## Calculated mean nearest-neighbour distance and formation energy of crystals with the rock-salt structure that contain bismuth

Below are mean nearest-neighbour distance and formation energy of 6 crystals with the rock-salt structure that contain bismuth. All values were calculated with r2SCAN in VASP.

| crystal | mean nearest-neighbour distance (Å) | formation energy (eV/atom) |
|---|---|---|
| BiTe | 3.2353 | -0.0532 |
| BiSb | 3.1772 | 0.0537 |
| HoBi | 3.1633 | -1.1767 |
| LuBi | 3.1030 | -0.9320 |
| ScBi | 3.0069 | -0.8589 |
| CuBi | 2.7854 | 0.2928 |

Sorting by the formation energy leaves the mean nearest-neighbour distance without a clear pattern.